### Calculated minimum optical phonon frequency, volume per atom and shear modulus for crystals of space group Cm

This table covers 11 crystals of space group Cm and gives minimum optical phonon frequency, volume per atom and shear modulus for each. The values come from PET-MAD-S 1.6+D3(BJ) calculations run in UPET.

| crystal | min. optical phonon at Γ (cm⁻¹) | volume per atom (Å³) | shear modulus (GPa) |
|---|---|---|---|
| MgZnCd4Te6 | 28.24 | 33.085 | 13.78 |
| InBiSb4Te9 | 37.08 | 32.810 | 16.98 |
| In3TeSeS | 34.71 | 30.581 | 13.63 |
| BiSb3Te3S3 | 22.31 | 29.093 | 9.64 |
| Sb4TeSe5 | 46.87 | 28.078 | 20.94 |
| Zn2BeHg3Se6 | 10.90 | 24.641 | 20.40 |
| TiSn3Se2S6 | 55.00 | 23.130 | 27.90 |
| Hf2TiSnS8 | 43.92 | 21.770 | 23.17 |
| NbReMoS6 | 108.99 | 18.098 | 33.43 |
| Y3Sc2GaN6 | 121.63 | 12.996 | 109.91 |
| Al3GaIn2N6 | 94.93 | 12.018 | 96.29 |

At the top for volume per atom stands MgZnCd4Te6, with 33.085 Å³. At the bottom stands Al3GaIn2N6, with 12.018 Å³. Crystals with a larger volume per atom tend to have a lower shear modulus.

One exception is MgZnCd4Te6. Its volume per atom is larger than that of BiSb3Te3S3, 33.085 Å³ against 29.093 Å³. Yet its shear modulus is higher, 13.78 GPa against 9.64 GPa. Of the crystals, 5 contain tellurium. Their mean volume per atom is 30.729 Å³, against 18.776 Å³ for the others.